A table of degree of spin polarisation near the Fermi level and volume per atom for crystals that contain aluminium

Using PBEsol in VASP, we obtained the degree of spin polarisation near the Fermi level and volume per atom of 16 crystals that contain aluminium. The table shows them. The column for mean atomic mass is derived from the formula rather than calculated.

| crystal | structure | mean atomic mass (u) | degree of spin polarisation (%) | volume per atom (Å³) |
|---|---|---|---|---|
| YTiAl2O6 | R32 | 29 | 100.0 | 9.67 |
| Y2AlNiO6 | R-3 | 36 | 100.0 | 10.19 |
| Y2TiAlO6 | Fm-3m | 35 | 35.4 | 10.64 |
| La2AlCoO6 | P4/mmm | 46 | 73.9 | 10.73 |
| VAlN2 | P-4m2 | 26 | 46.4 | 10.83 |
| AlCo3 | Cu3Au type | 51 | 77.5 | 10.96 |
| Mn6AlSnC2 | P4/mmm | 50 | 41.9 | 10.99 |
| AlCo3 | P-6m2 | 51 | 29.6 | 11.08 |
| AlNi6Au | P4/mmm | 72 | 43.7 | 11.47 |
| AlCoPtRu2 | I4mm | 97 | 3.0 | 13.15 |
| V6AlGe | Pm-3 | 51 | 4.9 | 13.22 |
| VAlSe2O2 | Cmmm | 45 | 68.0 | 14.28 |
| MnAl2Pt4Ir | R-3m | 135 | 7.7 | 14.52 |
| Al2CuPtRu2 | P-4m2 | 86 | 20.9 | 16.08 |
| GdMn2AlAs | I4mm | 74 | 17.9 | 16.44 |
| Y2AlFe2Sb | Amm2 | 73 | 11.3 | 19.30 |

Crystals with a higher mean atomic mass tend to have a lower degree of spin polarisation near the Fermi level. Compare AlCo3 (Cu3Au type) with Y2TiAlO6. The mean atomic mass of AlCo3 (Cu3Au type) is higher, at 51 u against 35 u. But its degree of spin polarisation near the Fermi level is higher, at 77.5 % against 35.4 %. Likewise, Al2CuPtRu2 has a higher mean atomic mass than V6AlGe (86 u vs. 51 u) but a higher degree of spin polarisation near the Fermi level (20.9 % vs. 4.9 %).